For 6 crystals of space group Pmmn, the formation energy, volume per atom and net spin moment per atom were calculated with PBE. The calculations were run in VASP, and the results are collected in the table.

| crystal | formation energy (eV/atom) | volume per atom (Å³) | net moment per atom (μB) |
|---|---|---|---|
| Zr3Ga6Co2 | −0.495 | 16.3 | 0.0 |
| ScCrBC | −0.392 | 10.9 | 0.0 |
| K3NiSi4 | −0.063 | 28.1 | 0.0 |
| LaFe3Sn6 | −0.153 | 21.0 | 0.2 |
| Cr2Ni6P3 | −0.429 | 11.3 | 0.3 |
| Ta3Mn2Ga6 | −0.169 | 15.4 | 0.4 |

In this table, volume per atom and net spin moment per atom do not appear to be related in any clear way.